For 10 crystals that contain lithium I computed the volume per atom, band gap and formation energy with r2SCAN+rVV10. The calculations were carried out in the unnamed code, and the table summarizes the results.

```
crystal           volume per atom (Å³)  band gap (eV)  formation energy (eV/atom)
LiAuB2C2 (P-3m1)                10.370           0.00                        0.00
LiTaO3 (R3c)                    10.401           4.38                       -2.98
Li2TiWO6 (P4/m)                 10.483           1.95                       -2.60
LiNbO3 (R-3)                    10.971           4.40                       -2.80
Li2WPbO6 (P4/m)                 11.870           0.73                       -1.79
KLi3PbO4 (P-1)                  12.111           2.09                       -1.72
Li6MnCl8 (Fm-3m)                17.732           3.42                       -2.04
Li2ReCl6 (R-3)                  21.114           1.65                       -1.45
LiYS2 (I-42d)                   25.134           3.25                       -1.94
LiInSe2 (Pna2_1)                25.923           2.17                       -1.03
```

At 4.40 eV, the band gap of LiNbO3 is the largest in the table. The smallest band gap, 0.00 eV, belongs to LiAuB2C2. I observe a general tendency for the band gap to be smaller in crystals whose formation energy is higher, with some exceptions. An exception is LiInSe2: its formation energy of -1.03 eV/atom is higher than that of Li2WPbO6 (-1.79 eV/atom), but its band gap is larger, 2.17 eV compared with 0.73 eV.